## Calculated maximum shift of a host atom and gap between filled and empty levels for selenium interstitials

We calculated maximum shift of a host atom and gap between filled and empty levels for 18 selenium interstitials. The method was PBEsol, and the program was VASP 6.6.1.

```
crystal      crystal structure                                                                       defect  max. shift of a host atom (Å)  gap between filled and empty levels (eV)
Be4TeSe3                 P-43m                                            Se interstitial, cell of 33 atoms                           1.12                                      1.78
BeSe               zinc blende                                            Se interstitial, cell of 33 atoms                           1.13                                      1.57
Zn3SeS2                   P3m1                                            Se interstitial, cell of 25 atoms                           1.45                                      1.00
MgAl2Se2S2              I4_1md                                            Se interstitial, cell of 29 atoms                           0.88                                      0.97
Zn2TeSe                    R3m  Se interstitial, +0.5% biaxial strain in the (0001) plane, cell of 29 atoms                           1.29                                      0.89
MgSc2Se4                spinel                                            Se interstitial, cell of 29 atoms                           1.27                                      0.82
VCu3Se4                  P-43m                                            Se interstitial, cell of 33 atoms                           1.11                                      0.50
BaCu2Se2                I4/mmm                                            Se interstitial, cell of 26 atoms                           1.60                                      0.37
CdCu2SiSe4                 I-4                                            Se interstitial, cell of 33 atoms                           0.96                                      0.33
Cd3TeSeS                  P3m1                                            Se interstitial, cell of 25 atoms                           1.07                                      0.27
CdSe               zinc blende                                            Se interstitial, cell of 33 atoms                           1.27                                      0.25
Pb4Se3S                 P4/mmm                                            Se interstitial, cell of 33 atoms                           1.17                                      0.13
InCuSe2                  P-4m2                                            Se interstitial, cell of 33 atoms                           1.30                                      0.03
Cu2HgSnSe4               I-42m                                            Se interstitial, cell of 33 atoms                           1.36                                      0.00
Sb4Te5Se                  C2/m                                            Se interstitial, cell of 31 atoms                           0.90                                      0.00
Sn2TeSe                   R-3m                                            Se interstitial, cell of 29 atoms                           1.17                                      0.00
HfSiSe                    Pmmn     Se interstitial, −1% biaxial strain in the (100) plane, cell of 25 atoms                           1.97                                      0.00
Cd3Hg3TeSe5               P3m1                                            Se interstitial, cell of 37 atoms                           1.01                                      0.00
```

Of all entries, the Se interstitial in HfSiSe has the largest maximum shift of a host atom (1.97 Å). The Se interstitial in MgAl2Se2S2 has the smallest (0.88 Å). The maximum shift of a host atom and the gap between filled and empty levels show no clear relation in this table.